Please find below the band gaps of 13 crystals that contain hydrogen, which I calculated with r2SCAN+D3(BJ) in VASP. Unlike the other columns, the mean atomic mass is taken from the formula rather than from the calculations.

| crystal | structure | mean atomic mass (u) | band gap (eV) |
|---|---|---|---|
| H8C13O | P2/c | 8 | 2.706 |
| H2C9S2Br2N2 | P-1 | 21 | 1.415 |
| PHF2 | P2_12_12_1 | 17 | 3.404 |
| HgH4C3I2N | P-1 | 46 | 2.498 |
| H6C12S4N2Cl2O | P-1 | 15 | 0.000 |
| SnH9C3I | P2_1/m | 21 | 4.250 |
| H2C9S2I2N2 | P-1 | 27 | 1.547 |
| HgGeH6 | Fm-3m | 35 | 0.000 |
| H2Se | P4_2nm | 27 | 4.131 |
| H8C9O | P2_1/c | 7 | 2.963 |
| NaHf2HO5 | Cm | 51 | 3.507 |
| H5C4SNO4 | P-1 | 11 | 3.929 |
| H8C9S | P2_1/c | 8 | 2.860 |

In this table, the band gap and the mean atomic mass do not appear to be related in any clear way.